**Log entry, crystals of space group P-4m2 that contain nitrogen: maximum zone-centre phonon frequency without LO shift and volume per atom**

We ran PET-OMAD-S calculations in UPET 0.3.1 on 16 crystals of space group P-4m2 that contain nitrogen and collected their maximum zone-centre phonon frequency without LO shift and volume per atom in the table below.

| crystal | max. phonon at Γ, no LO shift (cm⁻¹) | volume per atom (Å³) |
|---|---|---|
| GaInN2 | 607.27 | 13.345 |
| GaAl3N4 | 803.37 | 10.714 |
| KTiCuN2 | 541.73 | 15.462 |
| Ga2SbN | 438.92 | 18.647 |
| Ga4P3N | 471.84 | 17.579 |
| B2SbN | 864.42 | 11.661 |
| Ni2NF | 828.20 | 9.953 |
| InBN2 | 889.56 | 9.927 |
| YGaN2 | 590.97 | 14.430 |
| Cu2BrN | 542.86 | 15.747 |
| GaBN2 | 920.48 | 8.359 |
| AlGa2AsN4 | 663.84 | 12.063 |
| TiAlN2 | 651.54 | 11.254 |
| Pt2BrN | 716.87 | 16.229 |
| AlBN2 | 922.16 | 8.067 |
| YInAs2N4 | 581.40 | 12.874 |

If you sort by volume per atom, you will see the maximum zone-centre phonon frequency without LO shift fall as the volume per atom rises for most of the crystals, though not for every one. An exception to watch for is Pt2BrN. Its volume per atom of 16.229 Å³ is above the 12.874 Å³ of YInAs2N4, and still its maximum zone-centre phonon frequency without LO shift (716.87 cm⁻¹) is higher than that of YInAs2N4 (581.40 cm⁻¹). No crystal in the table has a volume per atom above that of Ga2SbN (18.647 Å³) or below that of AlBN2 (8.067 Å³). The 4 crystals that contain boron have a mean volume per atom of 9.503 Å³. The others average 14.025 Å³. Each step down the group in AlBN2 8.067 Å³, GaBN2 8.359 Å³, InBN2 9.927 Å³ brings a higher value of the volume per atom.